## Computed values for sheets that contain nickel: mean nearest-neighbour distance and net spin moment per atom

Using PBE+D3(BJ) as implemented in VASP, the mean nearest-neighbour distance and net spin moment per atom were computed for 10 sheets that contain nickel. The table summarizes these values.

| crystal | form | mean nearest-neighbour distance (Å) | net moment per atom (μB) |
|---|---|---|---|
| NiBr2 | parallel, Br over Ni | 2.5301 | 0.667 |
| NiBrCl | turned 180°, Cl over Br | 2.4436 | 0.667 |
| NiI2 | 4 layers | 2.7123 | 0.667 |
| NiICl | parallel, Cl over Cl | 2.5308 | 0.650 |
| Ni3CuI8 | 2 layers | 2.6996 | 0.438 |
| NiPS3 | 2 layers | 2.1215 | 0.387 |
| NiPSeS2 | single layer | 2.1569 | 0.382 |
| CrNiO4 | 2 layers | 1.8983 | 0.333 |
| TiNiCl6 | 2 layers | 2.3544 | 0.250 |
| Ni2PBr2Cl | 2 layers | 2.3428 | 0.184 |

The largest mean nearest-neighbour distance in the table belongs to NiI2 (2.7123 Å), while CrNiO4 has the smallest (1.8983 Å). A larger mean nearest-neighbour distance usually goes together with a larger net spin moment per atom in this table. Not every pair follows this rule. With 2.6996 Å against 2.4436 Å, Ni3CuI8 has a larger mean nearest-neighbour distance than NiBrCl, but its net spin moment per atom is smaller: 0.438 μB compared with 0.667 μB. Another case that runs against the tendency involves TiNiCl6 and NiPS3. The mean nearest-neighbour distance is larger for TiNiCl6, at 2.3544 Å, than for NiPS3, at 2.1215 Å, whereas the net spin moment per atom is smaller for TiNiCl6 (0.250 μB) than for NiPS3 (0.387 μB). Little separates NiI2 and Ni3CuI8 in mean nearest-neighbour distance (2.7123 Å and 2.6996 Å), but their net spin moment per atom clearly differs, at 0.667 μB and 0.438 μB respectively.